The lattice parameter b, Fermi velocity and lattice parameter c of 6 crystals of space group Cmcm that contain silicon were computed at the PBEsol level with VASP 6.6.1. The table below gives the results.

| crystal | b (Å) | mean Fermi velocity (×10⁵ m/s) | c (Å) |
|---|---|---|---|
| NbSi | 9.38 | 5.06 | 3.7062 |
| ScSi | 9.83 | 4.31 | 3.6373 |
| YSi | 10.46 | 4.29 | 3.8043 |
| SrSi | 11.26 | 3.79 | 4.0058 |
| CaSi | 10.65 | 3.73 | 3.8664 |
| TiSi | 9.32 | 3.36 | 3.5811 |

In this set, the lattice parameter b did not follow the Fermi velocity in any clear way. The highest Fermi velocity in the table belonged to NbSi (5.06 ×10⁵ m/s), the lowest to TiSi (3.36 ×10⁵ m/s).